Here are 7 crystals of space group Cmmm. The columns show minimum optical phonon frequency and volume per atom. These are calculated values. The method is CHGNet 0.3.0, and the program is the chgnet package. The atomic mass values are not results of the calculations. They follow from the composition in the formula.

| crystal | min. optical phonon at Γ (cm⁻¹) | mean atomic mass (u) | volume per atom (Å³) |
|---|---|---|---|
| TiTa | 61 | 114 | 17.64 |
| NbGaSe2O2 | -168 | 59 | 16.91 |
| Cr2S3O3 | -320 | 31 | 16.85 |
| MoTe2O9 | -177 | 41 | 15.25 |
| Cr2MoO9 | -337 | 29 | 13.97 |
| HfTi2NbO8 | 55 | 41 | 11.62 |
| HfTi2VO8 | -263 | 38 | 11.09 |

The minimum optical phonon frequency and the mean atomic mass tend to rise together. A higher minimum optical phonon frequency usually comes with a higher mean atomic mass. Some crystals may not follow. An exception is HfTi2NbO8 compared with NbGaSe2O2. Its minimum optical phonon frequency is higher: 55 cm⁻¹ versus -168 cm⁻¹. Its mean atomic mass is lower: 41 u versus 59 u. TiTa has the highest minimum optical phonon frequency in the table, at 61 cm⁻¹. Cr2MoO9 has the lowest, at -337 cm⁻¹.

Look at the negative entries in this table. A negative frequency here stands for an imaginary one. An imaginary frequency means the structure is not stable in this form.